Table of volumes per atom, crystals that contain aluminium

Calculations with PET-OMat-S in UPET were carried out for 9 crystals that contain aluminium. The table gives the resulting volumes per atom. Unlike the other columns, the mean atomic mass is not obtained from the calculations but from the composition.

| crystal | mean atomic mass (u) | volume per atom (Å³) |
|---|---|---|
| Al2Cu3Ag3 (R-3m) | 71.03 | 14.76 |
| AlGaAsP (Pc) | 50.65 | 22.20 |
| Al3InCu2Au2Te8 (C2) | 108.60 | 30.22 |
| Nb4Zn3Al6Si3 (Pmm2) | 50.87 | 15.45 |
| AlB3Sb2P2 (Pm) | 45.61 | 17.03 |
| AlCo2CuO4 (C2/m) | 34.05 | 10.15 |
| AlGa3Sb2As2 (Pm) | 78.69 | 26.70 |
| TaAlO4 (P-42_1m) | 45.32 | 10.99 |
| AlAgSe2 (R3m) | 73.20 | 25.97 |

Al3InCu2Au2Te8 shows the largest volume per atom, 30.22 Å³, whereas AlCo2CuO4 shows the smallest, 10.15 Å³. A larger volume per atom generally goes together with a higher mean atomic mass in this table. The tendency does not hold for AlGaAsP and Al2Cu3Ag3. Although the volume per atom of AlGaAsP is larger (22.20 Å³, compared with 14.76 Å³), its mean atomic mass of 50.65 u is lower than the 71.03 u of Al2Cu3Ag3.